Crystals of space group Pmm2, calculated formation energy and density

The table below lists the formation energy and density of 17 crystals of space group Pmm2, as calculated with r2SCAN in VASP 6.6.1.

\begin{tabular}{lrr}
\hline
crystal & formation energy (eV/atom) & density (g/cm³) \\
\hline
MgZnO2 & -2.28 & 4.269 \\
Mg2Zn2Te3S & -0.89 & 4.356 \\
SiSn & 0.15 & 4.536 \\
Al3InSb4 & 0.08 & 4.780 \\
Zr2AlAgO6 & -2.83 & 5.112 \\
Ti3MoSi3Ge & -0.39 & 5.566 \\
Na2TaNbO6 & -2.84 & 5.579 \\
GaIn3As3N & -0.18 & 5.808 \\
Zr3Ti3C2N4 & -1.65 & 6.174 \\
Hf3Ti5Si8 & -0.49 & 6.548 \\
InNi3Cu3Sn & 0.31 & 8.327 \\
TaNbP2 & -1.05 & 8.771 \\
HfNb2MoAs4 & -0.73 & 8.924 \\
Ta2NbMoP4 & -0.94 & 9.045 \\
Cu5AgSn2 & 0.06 & 9.212 \\
HfAlCoCu & -0.10 & 9.532 \\
ZrWC2 & -0.10 & 10.443 \\
\hline
\end{tabular}

The formation energy and the density do not appear to be related in any clear way here. Taken together, the 3 crystals that contain copper give a mean density of 9.024 g/cm³, the remaining ones a mean of 6.422 g/cm³. It cannot be concluded from these calculations that all of the crystals listed can be made, since some exist only on paper.